Computed work function, surface energy and density of states near the Fermi level, films with (110) faces that contain copper

This table collects work function, surface energy and density of states near the Fermi level for 12 films with (110) faces that contain copper, all obtained from PBEsol calculations in GPAW.

```
crystal        crystal structure   film  work function (eV)  surface energy (J/m²)  DOS within 0.2 eV of the Fermi level (states/eV per atom)
MnAl2Cu(110)              P4/mmm  7.9 Å                4.65                    1.7                                                        0.6
Mn2AlCu(110)                Pmmm  8.6 Å                4.66                    1.9                                                        0.8
Ti4CuAg(110)              P4/mmm  4.1 Å                3.95                    2.0                                                        1.7
BaInCuH6(110)              F-43m  8.1 Å                3.81                    0.7                                                        0.2
CuPtO2(110)                 Pmna  8.2 Å                5.11                    1.4                                                        0.6
AlCo2Cu2(110)               Imm2  4.1 Å                4.83                    1.8                                                        0.8
Al2CuRh(110)              P4/mmm  4.2 Å                4.80                    1.6                                                        0.6
Al4Cu(110)                  Immm  9.0 Å                4.00                    0.9                                                        0.4
Ti2CuRu(110)              P4/mmm  8.6 Å                4.37                    2.1                                                        0.9
CuAu2Sn(110)                P4mm  7.5 Å                4.67                    0.7                                                        0.4
LuInCu2(110)             Heusler  6.8 Å                3.98                    1.4                                                        0.6
Al2CuAg(110)                P4mm  9.9 Å                4.43                    1.2                                                        0.4
```

The surface energy and the density of states near the Fermi level tend to rise together. Where the surface energy is higher, the density of states near the Fermi level is mostly higher. The tendency does not hold for Ti2CuRu(110) and Ti4CuAg(110). Although Ti2CuRu(110) has the higher surface energy, 2.1 J/m² against 2.0 J/m², its density of states near the Fermi level of 0.9 states/eV per atom is lower than the 1.7 states/eV per atom of Ti4CuAg(110).